Below are defect formation energy and maximum shift of a host atom of 8 boron interstitials. All values were calculated with r2SCAN in VASP.

| crystal | crystal structure | defect | defect formation energy (eV) | max. shift of a host atom (Å) |
|---|---|---|---|---|
| BN | wurtzite | B interstitial, cell of 49 atoms | 14.6 | 0.719 |
| YPtBi | half-Heusler | B interstitial, cell of 25 atoms | 3.9 | 0.074 |
| BiAs | R3m | B interstitial, cell of 33 atoms | 2.9 | 1.042 |
| LaAgSb2 | P4/nmm | B interstitial, cell of 33 atoms | 2.8 | 0.086 |
| SrSi2 | P4_132 | B interstitial, cell of 25 atoms | 2.1 | 0.723 |
| Al9CuAg2 | P4/mmm | B interstitial, cell of 25 atoms | 0.6 | 0.122 |
| Ta2C | CdI2 type | B interstitial, cell of 28 atoms | 0.1 | 0.136 |
| Zr3N2 | R-3c | B interstitial, cell of 31 atoms | -0.6 | 0.137 |

The defect formation energy is highest for the B interstitial in BN, at 14.6 eV, and lowest for the B interstitial in Zr3N2, at -0.6 eV. No clear trend links the defect formation energy to the maximum shift of a host atom in these crystals. Energies are given for neutral defects, taking the pure elements as the source and sink of atoms.